## Crystals of space group P-6m2: densities of states near the Fermi level

The table below lists the densities of states near the Fermi level of 14 crystals of space group P-6m2, as calculated with PBE in SIESTA 5.4.2. The structural parameters on which these values rest were obtained in an earlier relaxation with PBEsol. The mean atomic mass in the table is not a result of the calculations but follows directly from the chemical formula.

| crystal | DOS within 0.2 eV of the Fermi level (states/eV per atom) | mean atomic mass (u) |
|---|---|---|
| Li2NbCuO4 | 0.29 | 29.3 |
| Sc2CoGeN4 | 0.46 | 34.7 |
| Li2NbAgO4 | 0.19 | 34.8 |
| Ti4TaN5 | 0.57 | 44.2 |
| Li2NbAuO4 | 0.22 | 46.0 |
| Zr2TiNbN4 | 0.41 | 47.4 |
| TaNb3N4 | 0.19 | 64.5 |
| CaNi4Si2Pb | 0.67 | 67.3 |
| Zr2TaSbN4 | 0.38 | 67.6 |
| Zr2HfTaN4 | 0.36 | 74.7 |
| TaNbN2 | 0.07 | 75.5 |
| W2MoN3 | 0.55 | 84.3 |
| TaCo6W | 0.95 | 89.8 |
| TaW4N5 | 0.45 | 98.6 |

The mean atomic mass does not appear to follow the density of states near the Fermi level in any systematic way for the crystals listed here. Averaged over the 6 crystals that contain niobium, the density of states near the Fermi level is 0.23 states/eV per atom. For the others it is 0.55 states/eV per atom.